Using PBE+D3(BJ) in CP2K, we computed the ionisation energy, electron affinity and minimum direct gap of 10 films with (110) faces. The table summarizes what came out.

| crystal | crystal structure | film | ionisation energy (eV) | electron affinity (eV) | minimum direct gap (eV) |
|---|---|---|---|---|---|
| SiO2(110) | rutile | 11.9 Å | 8.10 | 4.3 | 3.8 |
| LiCl(110) | rock salt | 7.2 Å | 6.84 | 1.7 | 5.1 |
| RbKIBr(110) | P4/mmm | 14.1 Å | 5.76 | 1.7 | 4.1 |
| KF(110) | rock salt | 5.6 Å | 5.40 | 1.1 | 4.3 |
| SiC(110) | zinc blende | 6.2 Å, H-capped | 5.15 | 2.5 | 2.7 |
| ZnCdTe2(110) | – | 9 Å, Te at the surface | 4.86 | 3.2 | 1.6 |
| CaHF(110) | half-Heusler | 5.7 Å | 4.71 | 0.7 | 4.4 |
| CuI(110) | zinc blende | 10.6 Å | 4.67 | 3.1 | 1.6 |
| GeSn(110) | zinc blende | 6.5 Å, H-capped | 4.59 | 3.7 | 1.2 |
| Ge(110) | diamond | 8.0 Å, H-capped | 4.44 | 3.6 | 1.3 |

The ionisation energy spans a range from 4.44 eV for Ge(110) up to 8.10 eV for SiO2(110). In most rows, a larger minimum direct gap is paired with a higher ionisation energy. Treat this as a tendency, not a rule. CaHF(110) and SiO2(110) go against this tendency. The minimum direct gap of CaHF(110) (4.4 eV) is larger than that of SiO2(110) (3.8 eV), yet its ionisation energy (4.71 eV) is lower than the ionisation energy of SiO2(110) (8.10 eV).